We calculated the distance to the site's neighbours and change in volume per atom of 13 point defects in crystals that contain tin with PBEsol, using the unnamed code, and collect the results here.

```
crystal      crystal structure                      defect  mean distance to neighbours (Å)  change in volume (%)
ZnAg2SnS4               Pmn2_1  Sb-doped, cell of 32 atoms                            2.683                   2.3
ZnSnAs2                  I-42d  Cd-doped, cell of 32 atoms                            2.595                   1.4
SiGeSn2O8                 Imm2  Sb-doped, cell of 48 atoms                            2.010                   1.1
Si2Sn                     P3m1  Mg-doped, cell of 48 atoms                            2.606                   1.0
SnSe                 rock salt  Pb-doped, cell of 32 atoms                            3.011                   0.5
NiCuPd4Sn2                Pmmm                      25% Pt                            2.766                   0.4
Cu4SnP10                   R3m  Se-doped, cell of 30 atoms                            2.398                   0.2
Si2Ge3Sn                    Cm                     4.17% P                            2.446                  -0.2
SnPbTe2                   R-3m  Bi-doped, cell of 28 atoms                            3.148                  -0.4
AlAgSnTe4                  I-4  Hg-doped, cell of 35 atoms                            2.825                  -0.7
Si3Ge6SnPb2               P31m  In-doped, cell of 36 atoms                            2.582                  -1.0
SiGe2Sn                  P-4m2   C-doped, cell of 32 atoms                            2.121                  -3.9
Cu3AuSn4                 P-3m1                      25% Ge                            2.685                  -4.0
```

The distance to the site's neighbours spans from 2.010 Å for Sb-doped SiGeSn2O8 to 3.148 Å for Bi-doped SnPbTe2. Across the table, the change in volume per atom does not follow the distance to the site's neighbours in any obvious way. Taking only the 4 crystals that contain germanium, the mean distance to the site's neighbours is 2.290 Å. The remaining crystals average 2.746 Å. The crystals Sb-doped ZnAg2SnS4 and Cu3AuSn4 with 25% Ge have nearly the same distance to the site's neighbours, 2.683 Å and 2.685 Å, but clearly different values of change in volume per atom, 2.3 % and -4.0 %.